# Calculated minimum direct gaps for a set of crystals of space group Amm2

Calculations with FLEUR MaX-R8.1 at the revPBE level supply the minimum direct gaps of the 6 crystals of space group Amm2 assembled in the table. The geometries entering these calculations stem from an earlier relaxation with PBEsol. Unlike the other entries, the mean atomic mass is taken from the formula rather than from the calculations.

| crystal | mean atomic mass (u) | minimum direct gap (eV) |
|---|---|---|
| BaTiO3 | 46.64 | 2.570 |
| Al2Ga2AsP3 | 45.16 | 1.473 |
| BaSrTi2O6 | 41.67 | 2.355 |
| KNbO3 | 36.00 | 2.835 |
| RbNbO3 | 45.27 | 3.027 |
| NaNbO3 | 32.78 | 2.991 |

Across the table, the minimum direct gap and the mean atomic mass appear largely unrelated. The minimum direct gap spans the range from 1.473 eV for Al2Ga2AsP3 to 3.027 eV for RbNbO3.